### Minimum direct gap, formation energy, mean nearest-neighbour distance and effective hole mass across crystals that contain niobium

Table of minimum direct gap, formation energy, mean nearest-neighbour distance and effective hole mass for 8 crystals that contain niobium. The calculations were done in VASP 6.6.1 with PBEsol.

```
crystal,minimum direct gap (eV),formation energy (eV/atom),mean nearest-neighbour distance (Å),hole mass (mₑ)
Cs4NbGaCl12 (R-3m),0.7,-1.666,2.594,2.869
NaNb2HO6 (R3),2.9,-2.250,1.772,2.509
TaNbO5 (Pmn2_1),2.7,-2.830,1.885,2.280
TaNbO5 (Pmm2),2.6,-2.829,1.887,1.999
NbNO (C2/m),1.8,-1.844,1.928,1.793
TaNbS5 (Pmm2),0.9,-0.658,2.254,1.519
TaNbCu6Te8 (P-42m),1.3,-0.235,2.586,0.380
Sr2NbSbO6 (I4/m),1.2,-2.556,2.132,0.311
```

The formation energy of TaNbCu6Te8 is highest in the table at -0.235 eV/atom, while that of TaNbO5 (Pmn2_1) is lowest at -2.830 eV/atom. Mean nearest-neighbour distance and formation energy tend to go up together here: where the mean nearest-neighbour distance is larger, the formation energy is mostly higher as well.

Not every pair follows it. For TaNbO5 (Pmm2) the mean nearest-neighbour distance is 1.887 Å and for NaNb2HO6 it is 1.772 Å, but the formation energy of TaNbO5 (Pmm2) (-2.829 eV/atom) is lower than that of NaNb2HO6 (-2.250 eV/atom). On average, the formation energy is -2.462 eV/atom for the 5 crystals that contain oxygen and -0.853 eV/atom for the others.